For 10 crystals that contain iodine, the minimum direct gap, formation energy and mean nearest-neighbour distance come from calculations with PBEsol in Quantum ESPRESSO 7.5. The table collects them. The mean atomic mass column is not computed. It is fixed by the chemical formula.

| crystal | mean atomic mass (u) | minimum direct gap (eV) | formation energy (eV/atom) | mean nearest-neighbour distance (Å) |
|---|---|---|---|---|
| PbI2 (rutile) | 153.7 | 2.1 | -0.7824 | 3.191 |
| Tl4PbI6 (Pbam) | 162.4 | 2.1 | -0.7846 | 3.287 |
| Tl3IBr2 (P-6m2) | 150.0 | 1.6 | -0.8295 | 3.303 |
| LiI (CsCl type) | 66.9 | 2.2 | -1.1192 | 3.299 |
| Cs2SiI3Cl3 (R3m) | 86.8 | 1.1 | -1.3385 | 2.712 |
| Ca2SbI (R-3m) | 82.2 | 1.4 | -1.3534 | 3.140 |
| Rb2ICl (P4/mmm) | 83.3 | 3.5 | -1.7684 | 3.529 |
| Cs3KIBrCl2 (P4/mmm) | 89.4 | 4.1 | -1.8569 | 3.471 |
| RbBaI3 (Pnma) | 120.7 | 3.6 | -1.8766 | 3.453 |
| BaSrI2F2 (R-3m) | 86.1 | 2.6 | -2.6856 | 2.942 |

In general, a larger mean nearest-neighbour distance goes with a larger minimum direct gap. Tl3IBr2 and BaSrI2F2 go against this. Tl3IBr2 has a larger mean nearest-neighbour distance (3.303 Å against 2.942 Å), yet its minimum direct gap is smaller (1.6 eV against 2.6 eV). The largest mean nearest-neighbour distance belongs to Rb2ICl, at 3.529 Å. The smallest belongs to Cs2SiI3Cl3, at 2.712 Å. Not every crystal here is known to exist. Some are only hypothetical, and the calculations cannot tell which can be made.